**Films that contain sulfur: electron affinity and mean nearest-neighbour distance**

We calculated electron affinity and mean nearest-neighbour distance for 13 films that contain sulfur. The method was PBEsol. The program was VASP 6.6.1. The results are listed below.

```json
[
  {"crystal": "Ag2SO4(010)", "crystal structure": "Fddd", "film": "14.2 Å", "electron affinity (eV)": 4.918, "mean nearest-neighbour distance (Å)": 1.72},
  {"crystal": "Cd5S3O2(110)", "crystal structure": "–", "film": "10 Å, O at the surface", "electron affinity (eV)": 4.719, "mean nearest-neighbour distance (Å)": 2.32},
  {"crystal": "AlAuS3(010)", "crystal structure": "Cc", "film": "5.6 Å", "electron affinity (eV)": 5.036, "mean nearest-neighbour distance (Å)": 2.25},
  {"crystal": "MgZn3Se2S2(11-20)", "crystal structure": "P3m1", "film": "5.9 Å", "electron affinity (eV)": 3.464, "mean nearest-neighbour distance (Å)": 2.34},
  {"crystal": "Al3GaS6(010)", "crystal structure": "Cm", "film": "7.2 Å", "electron affinity (eV)": 4.373, "mean nearest-neighbour distance (Å)": 2.23},
  {"crystal": "CdZnS2(11-20)", "crystal structure": "P3m1", "film": "5.9 Å", "electron affinity (eV)": 3.830, "mean nearest-neighbour distance (Å)": 2.32},
  {"crystal": "ZnS(110)", "crystal structure": "–", "film": "10 Å, S at the surface", "electron affinity (eV)": 3.613, "mean nearest-neighbour distance (Å)": 2.28},
  {"crystal": "Cu4Au2S3(001)", "crystal structure": "–", "film": "8 Å, Au at the surface", "electron affinity (eV)": 3.900, "mean nearest-neighbour distance (Å)": 2.25},
  {"crystal": "MgCdSeS(11-20)", "crystal structure": "R3m", "film": "4.2 Å", "electron affinity (eV)": 3.610, "mean nearest-neighbour distance (Å)": 2.43},
  {"crystal": "Mg4TeS3(11-20)", "crystal structure": "P3m1", "film": "6.2 Å", "electron affinity (eV)": 3.090, "mean nearest-neighbour distance (Å)": 2.43},
  {"crystal": "HgS(11-20)", "crystal structure": "wurtzite", "film": "4.2 Å", "electron affinity (eV)": 4.140, "mean nearest-neighbour distance (Å)": 2.43},
  {"crystal": "BaAg2SnS4(010)", "crystal structure": "I222", "film": "3.6 Å", "electron affinity (eV)": 3.814, "mean nearest-neighbour distance (Å)": 2.45},
  {"crystal": "Mg3Te2S(11-20)", "crystal structure": "P3m1", "film": "6.5 Å", "electron affinity (eV)": 3.314, "mean nearest-neighbour distance (Å)": 2.57}
]
```

The mean nearest-neighbour distance ranges from 1.72 Å for Ag2SO4(010) to 2.57 Å for Mg3Te2S(11-20). Where the electron affinity is larger, the mean nearest-neighbour distance is usually smaller. Compare HgS(11-20) with ZnS(110). The electron affinity of HgS(11-20), 4.140 eV, is larger than the 3.613 eV of ZnS(110). The mean nearest-neighbour distance of HgS(11-20), 2.43 Å, is larger than the 2.28 Å of ZnS(110). This goes against the tendency. A further case runs against the tendency. For Cd5S3O2(110), the electron affinity is 4.719 eV, and for Cu4Au2S3(001) it is 3.900 eV. The mean nearest-neighbour distance of Cd5S3O2(110) is larger, at 2.32 Å compared to 2.25 Å for Cu4Au2S3(001).